This table holds calculated density of states near the Fermi level, change in volume per atom and distance to the site's neighbours for 16 point defects in crystals that contain niobium. The calculations used r2SCAN as implemented in VASP.

| crystal | crystal structure | defect | DOS within 0.4 eV of the Fermi level (states/eV per atom) | change in volume (%) | mean distance to neighbours (Å) |
|---|---|---|---|---|---|
| NbB2 | P6/mmm | 12.5% Al | 0.33 | 9.421 | 2.026 |
| TiNbMo2N4 | P2/m | 12.5% W | 0.33 | 0.013 | 2.175 |
| NbVN2 | P-6m2 | 11.1% Ta | 0.18 | 0.015 | 2.196 |
| Ta3NbC2 | P2/m | 6.25% B | 0.28 | 0.364 | 2.221 |
| Nb4CN3 | Cmmm | 16.7% B | 0.39 | 1.324 | 2.227 |
| TaNb4N5 | Amm2 | 10% C | 0.26 | 0.465 | 2.231 |
| TaNbIn2N4 | P-6m2 | 25% C | 0.35 | 2.339 | 2.251 |
| Nb4N5 | I4/m | 5% P | 0.26 | 2.883 | 2.318 |
| HfTaNb2C4 | Cmmm | 25% O | 0.27 | 0.262 | 2.358 |
| Ta3NbSi4C8 | P3m1 | 25% Sb | 0.25 | 11.186 | 2.463 |
| NbReSi | P-62m | 11.1% Ge | 0.45 | 1.352 | 2.572 |
| Ta2Nb2AsP3 | Pmm2 | 8.33% Si | 0.23 | 0.379 | 2.577 |
| TiNbGe4 | F222 | 16.7% Ta | 0.34 | -0.003 | 2.800 |
| Nb | bcc | 12.5% Ba | 1.18 | 6.577 | 2.920 |
| Nb6AlGa | Pm-3 | Pb-doped, cell of 32 atoms | 1.15 | 1.543 | 2.987 |
| NbW2 | cubic Laves | Y-doped, cell of 24 atoms | 0.74 | 1.598 | 3.176 |

Of all entries, Ta3NbSi4C8 with 25% Sb shows the largest change in volume per atom (11.186 %) and TiNbGe4 with 16.7% Ta the smallest change in volume per atom (-0.003 %). No trend links the density of states near the Fermi level to the change in volume per atom among the listed crystals.